## Films with (001) faces that contain tellurium: calculated ionisation energy and electron affinity

Calculations with PBEsol in GPAW provided the ionisation energy and electron affinity of 11 films with (001) faces that contain tellurium, which are listed in the table below.

```
crystal           crystal structure                     film  ionisation energy (eV)  electron affinity (eV)
Cs2Te(001)                     Pnma                   11.4 Å                    3.02                    1.29
KNaTe(001)                     Pnma                   13.9 Å                    3.56                    1.69
SnTe(001)                 rock salt                   15.7 Å                    4.12                    3.91
PbTe(001)                 rock salt                    6.4 Å                    4.45                    3.31
Rh4BiAs3Te4(001)                  –  12 Å, Bi at the surface                    4.52                    4.42
CaTe(001)                 rock salt                   12.6 Å                    4.70                    3.10
LiScTe4(001)                 P2_1/c                    3.5 Å                    4.75                    4.63
RhAsTe(001)                       –  12 Å, As at the surface                    4.80                    4.70
Rh4As3PTe4(001)                   –   12 Å, P at the surface                    4.82                    4.75
Rh4SbAs3Te4(001)                  –  12 Å, Sb at the surface                    4.82                    4.63
HfTiTeO3(001)                     –   7 Å, Te at the surface                    5.15                    4.66
```

The largest electron affinity in the table belongs to Rh4As3PTe4(001) (4.75 eV), the smallest to Cs2Te(001) (1.29 eV). In general, a higher ionisation energy goes with a larger electron affinity, although the trend is not strict. The trend does not hold for CaTe(001) and SnTe(001). Although the ionisation energy of CaTe(001) is higher, at 4.70 eV compared with 4.12 eV, its electron affinity is smaller: 3.10 eV against 3.91 eV. CaTe(001) and LiScTe4(001) have nearly the same ionisation energy, 4.70 eV and 4.75 eV, but clearly different values of electron affinity, 3.10 eV and 4.63 eV. Averaged over the 4 crystals that contain rhodium, the electron affinity is 4.62 eV. For the remaining crystals the mean is 3.23 eV.